Results: density of states near the Fermi level and work function for films that contain copper

Below are the density of states near the Fermi level and work function for 17 films that contain copper. All values are my own calculations, done with r2SCAN+rVV10 in VASP 6.6.1. The structures were relaxed beforehand with PBEsol, not with the method used here.

```
crystal             crystal structure                    film  DOS within 0.2 eV of the Fermi level (states/eV per atom)  work function (eV)
Cu3Sn(100)                       Pmmn                   6.4 Å                                                      0.358               4.720
Al4CuPt(110)                     Cmme                   6.6 Å                                                      0.359               4.576
In4Cu(110)                       Ccce                  11.0 Å                                                      0.361               4.219
Al2Cu(001)                       P2/m                   6.5 Å                                                      0.365               4.383
Cu3Pt(010)                       C2/m                   6.8 Å                                                      0.367               4.587
Al6Ni5Cu(010)                    Cmmm                  12.2 Å                                                      0.419               4.842
LaCu2Si2(100)                  I4/mmm                   8.2 Å                                                      0.420               3.956
CuSe2(100)                       Pnnm                  12.5 Å                                                      0.455               5.200
Cu2As(100)                     P4/nmm                   5.6 Å                                                      0.505               4.883
LaAl3Cu(100)                        –  8 Å, Cu at the surface                                                      0.563               4.030
Ni6Cu2AuSn3(10-10)              P-3m1                  10.9 Å                                                      0.585               4.678
AlCoCuW(110)                     P4mm                   3.9 Å                                                      0.642               4.479
TiAlCoCu(110)                    P4mm                   9.9 Å                                                      0.663               4.415
Ni2CuSn(010)                     Ama2                   9.2 Å                                                      0.692               4.664
CuS2(001)                        Pa-3                   5.7 Å                                                      0.809               5.472
Ni2Cu3(100)                      C2/m                   7.2 Å                                                      1.174               4.838
Ti4CuAg(110)                   P4/mmm                   8.2 Å                                                      1.341               4.096
```

Set side by side, the densities of states near the Fermi level and work functions of these crystals show no clear pattern. I get the largest work function for CuS2(001), at 5.472 eV, and the smallest work function for LaCu2Si2(100), at 3.956 eV.